Using VASP 6.6.1 and rVV10, we determined the lattice parameter a, band gap and formation energy of 8 crystals of space group P3m1. The table summarizes these results. Whether every crystal considered here can be synthesised was not addressed by these calculations, and some of them are known only in theory.

<table>
<tr><th>crystal</th><th>a (Å)</th><th>band gap (eV)</th><th>formation energy (eV/atom)</th></tr>
<tr><td>GeBi2Sb2S7</td><td>4.009</td><td>0.5</td><td>-0.410</td></tr>
<tr><td>GeBiSb3S7</td><td>3.985</td><td>0.4</td><td>-0.385</td></tr>
<tr><td>ScGe2SbS5</td><td>3.864</td><td>0.8</td><td>-0.820</td></tr>
<tr><td>GeSn5C4</td><td>3.708</td><td>0.0</td><td>0.763</td></tr>
<tr><td>WMo3Te6Se2</td><td>3.541</td><td>0.2</td><td>-0.210</td></tr>
<tr><td>Ti3VSe2S6</td><td>3.376</td><td>0.0</td><td>-1.116</td></tr>
<tr><td>VW3Se2S6</td><td>3.251</td><td>0.0</td><td>-0.810</td></tr>
<tr><td>Si3GeSnC3</td><td>3.116</td><td>0.0</td><td>0.013</td></tr>
</table>

For the 3 crystals that contain antimony, the mean band gap came to 0.6 eV. For the remaining crystals it came to 0.0 eV. Crystals with a larger lattice parameter a mostly showed a larger band gap as well. The tendency did not hold for GeBi2Sb2S7 compared with ScGe2SbS5: with a larger lattice parameter a (4.009 Å against 3.864 Å), GeBi2Sb2S7 had a smaller band gap, 0.5 eV against 0.8 eV.